We ran PBEsol calculations in VASP for 11 crystals that contain titanium. The table gives the resulting density of states near the Fermi level, volume per atom and formation energy for each of them.

| crystal | DOS within 0.2 eV of the Fermi level (states/eV per atom) | volume per atom (Å³) | formation energy (eV/atom) |
|---|---|---|---|
| Ti2Pb2P3F3 (Pmmm) | 0.5 | 17.3 | −1.36 |
| Ti2NiMoSi4 (Pm) | 0.4 | 13.9 | −0.55 |
| TiNbS4 (R-3m) | 0.6 | 15.9 | −0.91 |
| Hf2TiVN4 (Cmmm) | 0.4 | 10.3 | −1.73 |
| TiTa2V2C5 (I4/mmm) | 0.5 | 10.0 | −0.62 |
| TiNb2PdSi4 (Pm) | 0.4 | 14.8 | −0.55 |
| ZrTi2NbSi4 (Cmmm) | 0.6 | 15.4 | −0.56 |
| ZrTiCu2 (Amm2) | 1.2 | 15.6 | −0.06 |
| TiNi5 (F-43m) | 1.1 | 11.3 | −0.24 |
| Ti3Ga2Ni3B (Amm2) | 0.7 | 12.6 | −0.39 |
| TiNbAl6 (Cmmm) | 0.3 | 15.6 | −0.42 |

The volume per atom spans from 10.0 Å³ for TiTa2V2C5 up to 17.3 Å³ for Ti2Pb2P3F3. In this table, the volume per atom and the density of states near the Fermi level show no clear relation to each other. Of all the crystals, 4 contain niobium. Their mean volume per atom is 15.4 Å³, against 13.0 Å³ for the remaining ones.